For 8 crystals of space group R-3m, density, degree of spin polarisation near the Fermi level, volume per atom and net spin moment per atom were calculated with PBEsol in the unnamed plane-wave code, and the table gives the results.

```
crystal     density (g/cm³)  degree of spin polarisation (%)  volume per atom (Å³)  net moment per atom (μB)
CrWN2                11.754                            32.49                 9.319                     0.667
Fe2Ni5                9.066                            55.32                10.601                     1.126
FeCu                  8.873                            38.36                11.172                     1.149
Co2NiPd              10.113                            63.93                11.616                     1.052
CoRu                 11.135                             9.92                11.931                     0.490
CoPt                 16.128                            63.89                13.076                     1.061
Co3Au3Sn2            12.690                            54.50                16.441                     0.436
LiDy4Cd2Fe            8.280                            83.17                23.504                     2.561
```

The density is highest for CoPt and lowest for LiDy4Cd2Fe. Where the density is higher, the net spin moment per atom is mostly smaller.

The tendency fails for CoPt and CoRu: density 16.128 g/cm³ against 11.135 g/cm³, net spin moment per atom 1.061 μB against 0.490 μB. The crystal with the higher density, CoPt, has the larger net spin moment per atom. For the 3 crystals that contain iron, the density averages 8.740 g/cm³. The remaining crystals average 12.364 g/cm³.